The table lists maximum atomic spin moment and density of states near the Fermi level for 13 films with (0001) faces, calculated with PBE in FLEUR.

```
crystal         crystal structure                     film  max. spin moment of an atom (μB)  DOS within 0.2 eV of the Fermi level (states/eV per atom)
Fe3Ni2(0001)                 R-3m                   12.3 Å                               3.0                                                        1.3
Fe3CoPd(0001)                   –   8 Å, Pd at the surface                               2.9                                                        1.0
FeTc(0001)                      –   9 Å, Fe at the surface                               2.8                                                        1.9
Fe3CoNi(0001)                   –   8 Å, Ni at the surface                               2.8                                                        0.9
Fe3Co2(0001)                 R-3m                   12.3 Å                               2.6                                                        0.8
Fe2Co5(0001)                    –  14 Å, Fe at the surface                               2.6                                                        1.2
FeCo2(0001)                     –  12 Å, Co at the surface                               2.5                                                        1.3
Co(0001)                 P6_3/mmc                   18.2 Å                               1.8                                                        0.9
CoCuAu(0001)                    –  13 Å, Au at the surface                               1.8                                                        0.9
CoCuAg(0001)                    –  13 Å, Ag at the surface                               1.7                                                        0.8
MgCoCu(0001)                    –  13 Å, Mg at the surface                               1.6                                                        0.7
Ti9SnPb2(0001)                  –   7 Å, Pb at the surface                               0.7                                                        1.4
NiIr2(0001)             CdI2 type                   12.8 Å                               0.5                                                        1.5
```

Sorting the crystals by maximum atomic spin moment leaves the densities of states near the Fermi level without a clear trend. For the maximum atomic spin moment, the two ends of the table are NiIr2(0001) at 0.5 μB and Fe3Ni2(0001) at 3.0 μB.